Calculations with sX-LDA in VASP 6.6.1 supplied the band gaps shown below for 15 crystals that contain oxygen. Before these calculations, the structures were relaxed with r2SCAN. The mean atomic mass is not a calculated result but follows directly from the formula.

```
crystal,band gap (eV),mean atomic mass (u)
HgO (R3m),0.000,108
Hf2InCuO6 (R3),3.625,63
Rb2O (antifluorite),2.280,62
NbBiO4 (Cmc2_1),3.459,61
Ba3SrCu4O8 (Cm),0.000,55
CsNbO3 (P4mm),2.905,55
Ba2SiO4 (I4/mmm),4.271,52
SrCu2O2 (I4_1/amd),3.397,49
Cu2O (antifluorite),0.000,48
RbNbO3 (P4mm),2.942,45
KNbO3 (P4mm),2.750,36
Cu6SiO8 (F-43m),1.802,36
Si2GeSnO8 (Cmmm),4.471,31
LiNbO3 (P4mm),3.296,30
TiVO4 (I-4m2),0.000,27
```

The band gap and the mean atomic mass show no clear relation in this table. For KNbO3 2.750 eV, RbNbO3 2.942 eV, CsNbO3 2.905 eV, where one element moves down its group, the band gap shows no consistent trend. Averaged over the 3 crystals that contain silicon, the band gap is 3.515 eV. The remaining crystals average 2.054 eV.